## Films with (010) faces that contain oxygen: ionisation energy, band gap and electron affinity

Here you will find calculated values of the ionisation energy, band gap and electron affinity for 7 films with (010) faces that contain oxygen. The calculations were done with MS2 in VASP 6.6.1. The crystal structures had been relaxed with r2SCAN before these calculations were made.

```
crystal       crystal structure    film  ionisation energy (eV)  band gap (eV)  electron affinity (eV)
NaNO2(010)                 Imm2  13.5 Å                   6.594            2.4                   4.207
TaVO5(010)               P2_1/m   9.3 Å                   6.506            1.4                   5.121
ZnWO4(010)                 P2/c  11.4 Å                   7.258            3.1                   4.137
SiGeO4(010)                Cmmm   9.2 Å                   7.736            2.5                   5.258
Ca2PbO4(010)               Pbam  14.6 Å                   5.002            1.8                   3.242
Zn2SnO4(010)               Pbam  14.6 Å                   6.261            1.5                   4.716
NaMoO3F(010)             P2_1/m   7.4 Å                   8.309            3.4                   4.897
```

The ionisation energy and the band gap tend to go together in this table: a higher ionisation energy usually comes with a larger band gap. TaVO5(010) and Ca2PbO4(010) go against this tendency. The ionisation energy of TaVO5(010) (6.506 eV) is higher than that of Ca2PbO4(010) (5.002 eV), yet its band gap (1.4 eV) is smaller than the band gap of Ca2PbO4(010) (1.8 eV). Although NaNO2(010) and TaVO5(010) are almost equal in ionisation energy (6.594 eV against 6.506 eV), the band gap of NaNO2(010) is 2.4 eV and that of TaVO5(010) is 1.4 eV. NaMoO3F(010) has the highest ionisation energy in this set, 8.309 eV, while Ca2PbO4(010) has the lowest, 5.002 eV.